The table below covers 8 crystals with the rock-salt structure. Its columns give the density, lattice parameter a and formation energy. None of these values was measured. They come from LDA calculations in CP2K 2026.2. Unlike the other columns, the mean atomic mass depends only on the formula.

```
crystal  density (g/cm³)  mean atomic mass (u)  a (Å)  formation energy (eV/atom)
CuS                5.851                  47.8   4.77                      -0.289
YN                 6.118                  51.5   4.82                      -2.165
ZrN                7.560                  52.6   4.52                      -2.269
AgBr               7.012                  93.9   5.62                      -0.506
CuTe               8.116                  95.6   5.39                       0.028
PbS                8.116                 119.6   5.81                      -0.617
SnSb               7.243                 120.2   6.04                       0.013
PbSe               8.782                 143.1   6.00                      -0.517
```

Crystals with a higher density tend to have a higher mean atomic mass as well. Take CuTe and SnSb. The density of CuTe is higher, 8.116 g/cm³ against 7.243 g/cm³. But its mean atomic mass is lower, 95.6 u against 120.2 u.

Heavier atoms do not always mean a denser crystal. In SnSb, the volume per atom is 27.56 Å³, compared with 19.55 Å³ in CuTe. That larger volume is why SnSb ends up less dense than CuTe, despite its heavier atoms. Of all crystals here, PbSe has the highest density: 8.782 g/cm³. CuS has the lowest density: 5.851 g/cm³. One known trend: LDA gives slightly smaller volumes than measured. The densities it gives are then slightly too high.